# Young's modulus, transverse speed of sound and effective electron mass of crystals of space group Cm that contain nitrogen

For 8 crystals of space group Cm that contain nitrogen, the table gives the Young's modulus, transverse speed of sound and effective electron mass. The calculations used GFN1-xTB as implemented in tblite.

```
crystal   Young's modulus (GPa)  transverse speed of sound (km/s)  electron mass (mₑ)
AlB3P2N2                  237.0                               5.6                 0.3
GaB3P2N2                  204.9                               4.6                 0.3
B3AsPN                    291.9                               5.3                 0.4
B3AsN2                    213.8                               4.8                 0.6
B4P3N                     333.0                               6.8                 0.6
AlB3PN3                   181.9                               5.1                 1.1
B6PN5                     633.5                               9.0                 1.5
B4PN3                     552.3                               8.5                 2.0
```

The transverse speed of sound and the Young's modulus tend to rise together. For AlB3P2N2 and B3AsPN the order is not as expected. AlB3P2N2 has a higher transverse speed of sound (5.6 km/s against 5.3 km/s) and a lower Young's modulus (237.0 GPa against 291.9 GPa). At 633.5 GPa, the Young's modulus of B6PN5 is the highest in the set. The Young's modulus of AlB3PN3 is the lowest, at 181.9 GPa.